## Transverse speed of sound, elastic constant C12 and longitudinal speed of sound of elemental crystals

We calculated the transverse speed of sound, elastic constant C12 and longitudinal speed of sound of 8 elemental crystals with rev-vdW-DF2, using CP2K. The results are summarized in the table.

| crystal | structure | transverse speed of sound (km/s) | C12 (GPa) | longitudinal speed of sound (km/s) |
|---|---|---|---|---|
| Au | fcc | 1.088 | 152 | 3.2 |
| Pd | fcc | 2.057 | 164 | 4.6 |
| Cu | fcc | 2.428 | 130 | 5.0 |
| Mo | bcc | 3.432 | 163 | 6.5 |
| Tc | fcc | 3.564 | 238 | 6.7 |
| Si | diamond | 5.325 | 56 | 8.7 |
| C | diamond | 12.194 | 120 | 17.9 |
| C | P6_3/mmc | 12.235 | 93 | 18.0 |

Every crystal holds the same place whether the table is ordered by longitudinal speed of sound or by transverse speed of sound. Of all entries, Au shows the lowest longitudinal speed of sound, 3.2 km/s, while C (P6_3/mmc) shows the highest, 18.0 km/s.